Below are 7 crystals that contain platinum. The columns give their maximum atomic spin moment and density of states near the Fermi level. These values come from PBE calculations in GPAW 26.7.0. The crystal structures were relaxed beforehand with PBEsol. Mean atomic mass is taken from the formula. It is not part of the computed results.

```
crystal             mean atomic mass (u)  max. spin moment of an atom (μB)  DOS within 0.2 eV of the Fermi level (states/eV per atom)
MnAl5Co2NiPt (Pm)                   56.1                             1.168                                                      0.493
Fe3PtSiS2 (R-3m)                    65.0                             1.774                                                      0.816
Fe3Pt (Cu3Au type)                  90.7                             2.554                                                      1.132
Co5CuPt2 (P3m1)                     93.5                             1.885                                                      0.866
Fe2Ni3Pt3 (Pmmm)                   109.1                             3.015                                                      0.824
CoPd2Pt (P2/m)                     116.7                             2.021                                                      1.327
CrPtTe2 (P-3m1)                    125.6                             2.861                                                      0.636
```

Fe2Ni3Pt3 has the largest maximum atomic spin moment in the table, at 3.015 μB. MnAl5Co2NiPt has the smallest, at 1.168 μB. The maximum atomic spin moment mostly grows with the mean atomic mass. A few crystals may break this pattern. An exception: Co5CuPt2 has a mean atomic mass of 93.5 u, above the 90.7 u of Fe3Pt. Its maximum atomic spin moment, 1.885 μB, is smaller than the 2.554 μB of Fe3Pt.